For 14 films with (110) faces, the mean nearest-neighbour distance, ionisation energy, band gap and surface energy given here were calculated with r2SCAN, using GPAW 26.7.0.

| crystal | crystal structure | film | mean nearest-neighbour distance (Å) | ionisation energy (eV) | band gap (eV) | surface energy (J/m²) |
|---|---|---|---|---|---|---|
| HfO2(110) | P4_2/mnm | 13.8 Å | 2.016 | 7.685 | 4.22 | 1.198 |
| BeS(110) | zinc blende | 5.2 Å | 2.048 | 6.763 | 2.75 | 0.751 |
| ZnS(110) | zinc blende | 9.5 Å | 2.282 | 6.278 | 2.96 | 0.554 |
| NaBr(110) | rock salt | 10.5 Å | 2.908 | 6.186 | 4.38 | 0.327 |
| BP(110) | zinc blende | 11.2 Å | 1.935 | 5.747 | 0.49 | 2.088 |
| RbBr(110) | rock salt | 12.4 Å | 3.399 | 5.677 | 4.42 | 0.228 |
| CsCl(110) | CsCl type | 8.4 Å | 3.556 | 5.654 | 5.07 | 0.185 |
| Li2S(110) | antifluorite | 10.1 Å | 2.425 | 5.646 | 3.94 | 0.586 |
| GaP(110) | zinc blende | 9.7 Å | 2.351 | 5.606 | 1.29 | 0.907 |
| Li2Se(110) | antifluorite | 12.8 Å | 2.555 | 5.496 | 3.71 | 0.492 |
| GaAs(110) | zinc blende | 6.1 Å | 2.446 | 5.291 | 0.55 | 0.765 |
| BSb(110) | zinc blende | 3.7 Å | 2.182 | 5.042 | 0.97 | 1.007 |
| SrC2(110) | I4/mmm | 11.6 Å | 1.762 | 4.822 | 2.06 | 0.413 |
| SrCaTe2(110) | P4/mmm | 19.4 Å | 3.234 | 4.748 | 2.17 | 0.327 |

The largest mean nearest-neighbour distance in the table belongs to CsCl(110) (3.556 Å), the smallest to SrC2(110) (1.762 Å). Crystals with a larger mean nearest-neighbour distance tend, on the whole, to have a lower surface energy.

One departure from this pattern concerns GaP(110) and SrC2(110). The mean nearest-neighbour distance of GaP(110) is larger (2.351 Å against 1.762 Å), while its surface energy is higher (0.907 J/m² against 0.413 J/m²). GaAs(110) is a further exception when compared with ZnS(110). Its mean nearest-neighbour distance is larger (2.446 Å, compared with 2.282 Å for ZnS(110)), whereas its surface energy is higher (0.765 J/m², compared with 0.554 J/m²).